We calculated lattice parameters a for 10 crystals with the rock-salt structure with PW91, using Quantum ESPRESSO, and put the results in the table below. The mean atomic mass is fixed by the formula alone and isn't an output of the calculations.

```
crystal  mean atomic mass (u)  a (Å)
ScN                     29.48  4.509
YP                      59.94  5.667
YAs                     81.91  5.823
AgBr                    93.89  5.825
HfC                     95.25  4.653
RbI                    106.18  7.476
PbS                    119.63  5.997
SnTe                   123.16  6.394
PbSe                   143.09  6.204
PbTe                   167.40  6.556
```

RbI has the largest lattice parameter a here, 7.476 Å. At the other end is ScN, with 4.509 Å. In most cases, a crystal with a larger lattice parameter a also has a higher mean atomic mass. RbI and PbSe don't follow the trend. The lattice parameter a of RbI is 7.476 Å, that of PbSe 6.204 Å, yet RbI has the lower mean atomic mass: 106.18 u against 143.09 u. In the series PbS 5.997 Å, PbSe 6.204 Å, PbTe 6.556 Å, one element moves down its group, and lattice parameter a increases every time.